### Films with (110) faces: mean nearest-neighbour distance, electron affinity, minimum direct gap and surface energy

The table below lists the mean nearest-neighbour distance, electron affinity, minimum direct gap and surface energy of 7 films with (110) faces, calculated with HSE06 in the unnamed code.

```
crystal        crystal structure    film  mean nearest-neighbour distance (Å)  electron affinity (eV)  minimum direct gap (eV)  surface energy (J/m²)
Cs4TlCl5(110)                 I4   7.6 Å                               3.3021                   0.750                      5.1                    0.2
Sr2MgSb2(110)             Cmc2_1   9.2 Å                               2.9593                   2.138                      1.2                    0.8
Sr2ZnAsP(110)             Cmc2_1  12.2 Å                               2.6372                   1.733                      1.3                    0.9
GaAlAs2(110)               I-42d   6.0 Å                               2.4416                   4.739                      1.1                    0.8
Cu2SiS3(110)              Cmc2_1   5.4 Å                               2.1364                   4.025                      2.4                    0.4
LaNbO4(110)                 C2/c   9.8 Å                               1.9354                   0.869                      5.3                    1.0
ZnCN2(110)                 I-42d  12.4 Å                               1.3986                   2.420                      4.8                    0.3
```

The electron affinity is largest for GaAlAs2(110), where it reaches 4.739 eV, and smallest for Cs4TlCl5(110), where it comes to 0.750 eV. On the whole, crystals with a larger minimum direct gap tend to have a smaller electron affinity, although the trend is not without exceptions. Looking closely, Cu2SiS3(110) and Sr2MgSb2(110) do not fit the pattern. The minimum direct gap is 2.4 eV for Cu2SiS3(110) and 1.2 eV for Sr2MgSb2(110), while the electron affinity is 4.025 eV for Cu2SiS3(110) and 2.138 eV for Sr2MgSb2(110), so the electron affinity of Cu2SiS3(110) is larger.